The table gives maximum shift of a host atom and density of states near the Fermi level of 7 point defects in crystals that contain silver. These are calculated values, obtained with PBEsol in the unnamed code.

```
crystal	crystal structure	defect	max. shift of a host atom (Å)	DOS within 0.4 eV of the Fermi level (states/eV per atom)
Fe3Ag	Cu3Au type	Fe-on-Ag antisite, cell of 32 atoms	0.050	1.021
NiAg2Sn	P4/nmm	Ag-on-Sn antisite, cell of 32 atoms	0.050	0.469
In5Ag2	C2/m	C interstitial, cell of 29 atoms	0.197	0.390
AgSnBi	R-3m	Ag-on-Sn antisite, cell of 24 atoms	0.207	0.273
Ni2Cu3AgSn2	Pm	Sn-on-Ni antisite (site 2 of 2), cell of 32 atoms	0.293	0.374
ScAgGe	P-62m	Ag interstitial, cell of 28 atoms	1.261	0.357
SrAg2Si2	I4/mmm	Si interstitial, cell of 26 atoms	2.137	0.255
```

Sorting by maximum shift of a host atom roughly reverses the order by density of states near the Fermi level. A larger maximum shift of a host atom mostly means a lower density of states near the Fermi level. The Sn-on-Ni antisite in Ni2Cu3AgSn2 and the Ag-on-Sn antisite in AgSnBi go against this. The Sn-on-Ni antisite in Ni2Cu3AgSn2 has the larger maximum shift of a host atom (0.293 Å against 0.207 Å), yet its density of states near the Fermi level is higher: 0.374 states/eV per atom against 0.273 states/eV per atom.